## The energy above the bulk and band gap of sheets that contain iodine

We calculated the energy above the bulk and band gap of 10 sheets that contain iodine with r2SCAN+D3(BJ), using GPAW, and collect the results here.

| crystal | form | energy above the bulk (J/m²) | band gap (eV) |
|---|---|---|---|
| SbAsI3Cl3 | single layer | 0.14 | 3.2 |
| BiSbI6 | 2 layers | 0.17 | 2.4 |
| MgI2 | 2 layers | 0.19 | 4.3 |
| MgZnI4 | single layer | 0.20 | 2.5 |
| BiTeI | single layer | 0.24 | 1.9 |
| LiAuI4 | 2 layers | 0.26 | 0.9 |
| BiIO | 2 layers | 0.28 | 1.9 |
| CuI | 3 layers | 0.31 | 2.2 |
| Tl2Pt4Bi3I3 | single layer | 0.44 | 1.4 |
| MoPI | 3 layers | 1.00 | 0.0 |

- In this table, MoPI has the highest energy above the bulk, at 1.00 J/m², and SbAsI3Cl3 the lowest, at 0.14 J/m².
- Crystals with a larger band gap mostly have a lower energy above the bulk, though the trend is not strict.
- One exception is CuI, with a band gap of 2.2 eV and an energy above the bulk of 0.31 J/m², compared with LiAuI4, with a band gap of 0.9 eV and an energy above the bulk of 0.26 J/m². Its band gap is larger, but its energy above the bulk is higher.